Density, band gap, formation energy and volume per atom for crystals of space group R3 that contain sulfur

The table gives density, band gap, formation energy and volume per atom for 13 crystals of space group R3 that contain sulfur, calculated with PBEsol in VASP.

```
crystal     density (g/cm³)  band gap (eV)  formation energy (eV/atom)  volume per atom (Å³)
Hg3SeS2                 7.7          0.000                     -0.1756                  26.7
Pd4SeS7                 5.9          0.000                     -0.2932                  17.1
Al2Hg3S6                5.3          1.090                     -0.5556                  24.0
Cd3SeS2                 5.1          0.828                     -0.5954                  25.9
Ni4P3S5                 4.9          0.000                     -0.4444                  13.7
MgHgSi2S6               4.3          1.352                     -0.6388                  18.5
InSnPS6                 4.2          0.691                     -0.2672                  20.3
NaLiTaNbS6              4.1          0.755                     -0.9444                  19.9
Na2TaNbS6               4.1          0.805                     -0.9188                  20.9
MgTiIn2S6               4.0          0.940                     -0.9295                  20.3
Sc2AlInS6               3.5          1.321                     -1.3470                  20.0
Al3GaS6                 3.3          1.849                     -0.9664                  17.3
Sc2AlGaS6               3.3          1.460                     -1.3352                  19.2
```

Mean density: 6.2 g/cm³ for the 3 crystals that contain selenium, 4.1 g/cm³ for the rest. Crystals with a higher density mostly have a higher formation energy as well. Al2Hg3S6 and InSnPS6 are an exception. The density of Al2Hg3S6, 5.3 g/cm³, exceeds that of InSnPS6, 4.2 g/cm³, yet the formation energy of Al2Hg3S6 is lower: -0.5556 eV/atom against -0.2672 eV/atom.

With PBEsol, calculated band gaps tend to come out smaller than the measured values.